### Results for crystals that contain palladium: density and formation energy

The table below covers 12 crystals that contain palladium. Its columns give the density and formation energy. None of these values was measured. They come from TM calculations in VASP.

| crystal | structure | density (g/cm³) | formation energy (eV/atom) |
|---|---|---|---|
| Pd3Ru | Cu3Au type | 12.1 | 0.204 |
| FePd3 | Cu3Au type | 11.0 | -0.092 |
| NiPd2Sn | P4/mmm | 11.0 | -0.446 |
| CuPd2Sn | P4/mmm | 10.9 | -0.450 |
| In3NiPd | P3m1 | 9.2 | -0.351 |
| Cd7Pd3 | Im-3m | 9.0 | -0.121 |
| Pd3Sn7 | Im-3m | 8.7 | -0.383 |
| Ga7Pd3 | Im-3m | 8.1 | -0.424 |
| CoPdO2 | R-3m | 8.0 | -0.977 |
| NiPdO2 | R-3m | 7.7 | -0.735 |
| CuPdO2 | R-3m | 7.6 | -0.459 |
| SrPd2O6 | P-31m | 5.3 | -0.901 |

In most cases a higher formation energy goes with a higher density. Cd7Pd3 and NiPd2Sn break the pattern. Cd7Pd3 has the higher formation energy, at -0.121 eV/atom against -0.446 eV/atom. Its density, 9.0 g/cm³, is lower than the 11.0 g/cm³ of NiPd2Sn. Pd3Ru has the highest formation energy in the table, at 0.204 eV/atom. CoPdO2 has the lowest formation energy, at -0.977 eV/atom. Among the crystals that contain oxygen, 4 in all, the mean formation energy is -0.768 eV/atom. Among the others it is -0.258 eV/atom.